Crystals that contain oxygen with their calculated band gap on the k-point mesh, volume per atom and maximum atomic spin moment

This table gives calculated band gap on the k-point mesh, volume per atom and maximum atomic spin moment for 19 crystals that contain oxygen. The method is PBE+U, and the calculations were done in VASP. A gap below 0.1 eV counts as zero. No calculation lies behind the mean atomic mass. It follows directly from the formula.

```
crystal              gap on the k-point mesh (eV)  mean atomic mass (u)  volume per atom (Å³)  max. spin moment of an atom (μB)
YFeTeO6 (P-31c)                               2.5                 40.93                 12.79                              4.30
Ba4La2Fe7O15 (Cmmm)                           0.0                 52.07                 14.92                              4.09
Co2Cu3Ag8O10 (Cm)                             0.0                 57.89                 14.77                              1.91
Sr3V2NiO9 (P-3m1)                             1.5                 37.83                 11.97                              1.78
Ca2FeMoO6 (P2_1/c)                            1.8                 32.79                 12.07                              3.73
K2Zn2Cr2O7 (Pnn2)                             1.7                 32.69                 17.57                              2.01
Ni2Pb2OF6 (Fd-3m)                             2.2                 60.16                 14.68                              1.84
MgGaFeO4 (Ccc2)                               2.3                 30.55                 13.51                              4.26
Ca2ScFe3O8 (P4/mmm)                           2.0                 30.05                 12.06                              4.16
Ba2CrAlO5 (Imma)                              2.4                 48.18                 14.42                              2.93
MnNi2Cu3O6 (P-3m1)                            0.0                 38.25                 11.47                              4.12
FeMoO3F2 (Cmcm)                               2.3                 33.97                 13.46                              3.77
Ba2Eu2As2O (Cmce)                             0.8                106.35                 30.95                              6.75
Ba2LuMn4O8 (Cmmm)                             0.0                 53.16                 14.76                              4.38
Li2CrNiO4 (Imma)                              0.0                 23.57                  8.94                              2.65
VMn3Al2O8 (C2/m)                              0.3                 28.41                 10.96                              4.58
CsTlCoO2 (Cccm)                               0.0                 85.64                 20.25                              2.60
Sr3TiCr2O9 (P-3m1)                            0.6                 37.25                 12.37                              2.84
CoHg4O5 (C2/m)                                0.0                 94.13                 15.76                              2.74
```

There is a broad trend in the table. A higher mean atomic mass tends to go with a larger volume per atom, though not in every case. Not every crystal fits. YFeTeO6 has the higher mean atomic mass (40.93 u, against 32.69 u for K2Zn2Cr2O7) but the smaller volume per atom (12.79 Å³, against 17.57 Å³). Among these crystals, Ba2Eu2As2O has the largest volume per atom (30.95 Å³) and Li2CrNiO4 the smallest volume per atom (8.94 Å³). The mean volume per atom is 18.76 Å³ for the 4 crystals that contain barium and 13.51 Å³ for all others.